### Elemental crystals compared by density and volume per atom

Here we compare 13 elemental crystals by their density and volume per atom. The values are not measured but calculated, with PBEsol in VASP.

| crystal | structure | density (g/cm³) | volume per atom (Å³) |
|---|---|---|---|
| Fe | Pm-3n | 8.47 | 10.95 |
| O | P4/mmm | 2.53 | 10.51 |
| Tl | P6_3/mmc | 11.96 | 28.37 |
| H | fcc | 0.57 | 2.92 |
| W | bcc | 19.42 | 15.72 |
| Bi | Pnma | 10.57 | 32.82 |
| Na | P4/mmm | 1.00 | 38.31 |
| Si | Pm-3n | 3.23 | 14.44 |
| Cs | Cmcm | 2.04 | 108.31 |
| P | P2/m | 3.62 | 14.21 |
| F | C2/c | 2.11 | 14.92 |
| C | Cmme | 2.12 | 9.40 |
| Rh | Pm-3n | 12.21 | 13.99 |

Looking down the column for density, we find the highest value for W (19.42 g/cm³) and the lowest for H (0.57 g/cm³). In this table, volume per atom and density show no clear relation to each other. Mean atomic mass in u, divided by volume per atom in Å³ and multiplied by 1.6605, gives the density of the crystal in g/cm³. Although P and Rh are almost alike in volume per atom (14.21 Å³ against 13.99 Å³), they are clearly apart in density, with 3.62 g/cm³ and 12.21 g/cm³.